# Calculated effective hole mass and band gap for crystals of space group Cm

This entry records effective hole mass and band gap of 9 crystals of space group Cm. The values were calculated with WC, using SIESTA. The structures used here came from an earlier relaxation with r2SCAN. As is usual for WC, the band gaps here are expected to be smaller than measured. Some of the crystals considered exist only on paper, and calculations of this kind do not show which of them can be made.

```
crystal       hole mass (mₑ)  band gap (eV)
AlGa2P3                0.310          1.405
Ga3AlN4                0.481          2.470
Y2AlGa3N6              1.294          1.651
Ga3InN4                0.328          1.037
Al2InB3As6             0.174          0.312
Al2Ga3InAs6            0.123          0.519
Al2Ga3InP6             0.310          1.302
HfSi2SnO8              2.103          2.868
Al2InB3SbAs5           0.200          0.466
```

At the top of the range in effective hole mass stood HfSi2SnO8 with 2.103 mₑ, and at the bottom Al2Ga3InAs6 with 0.123 mₑ. In most pairs of crystals, the one with the larger effective hole mass also had the larger band gap. Against this tendency, Ga3InN4 had a larger effective hole mass than AlGa2P3 (0.328 mₑ and 0.310 mₑ) but a smaller band gap (1.037 eV and 1.405 eV). Averaged over the 5 crystals that contain indium, the effective hole mass was 0.227 mₑ. For the rest it was 1.047 mₑ.